All 16 crystals of four elements in the table were run through SevenNet with SevenNet-0 to obtain their elastic constant C11, shear modulus and elastic constant C12.

```
crystal             C11 (GPa)  shear modulus (GPa)  C12 (GPa)
Mg6TeSeS4 (P3m1)        69.24                 16.1      37.37
NaCoCuS2 (P3m1)         85.07                 21.0      37.54
Mg7HgTe2S6 (P3m1)       68.15                 16.3      37.95
MgHg5Se3S3 (P3m1)       60.70                 11.5      38.66
KLaSn2O6 (P4/mmm)      245.04                 73.9      74.57
Si3GeSn2C4 (P3m1)      204.30                 30.5      80.07
Sr2RuSnO6 (P4/mmm)     241.82                 67.7      85.50
SrCaPd8Sn4 (I422)      124.22                 17.1      88.78
YScInN3 (I4mm)         284.99                 87.9      91.76
LuMn2AlAs (I4mm)       109.99                 24.5     102.10
LuYSc2O6 (R3)          276.86                 67.4     114.28
MgCoNi2C (P4/mmm)      205.70                 32.5     123.92
HfCd2SnO6 (R3)         271.31                 67.3     132.64
Ti2SiGeO8 (I-4m2)      339.94                 65.0     162.74
MnCo9PtRu (P3m1)       301.37                 53.3     171.83
MnFeNi9Pt (P4mm)       246.01                 59.6     173.98
```

Sorting by shear modulus roughly sorts by elastic constant C11 as well, with a higher shear modulus usually meaning a higher elastic constant C11. Not every pair follows the tendency. The shear modulus of KLaSn2O6 is higher than that of MnCo9PtRu (73.9 GPa versus 53.3 GPa), while its elastic constant C11 of 245.04 GPa is lower than the 301.37 GPa of MnCo9PtRu. Range of shear modulus: from 11.5 GPa for MgHg5Se3S3 up to 87.9 GPa for YScInN3.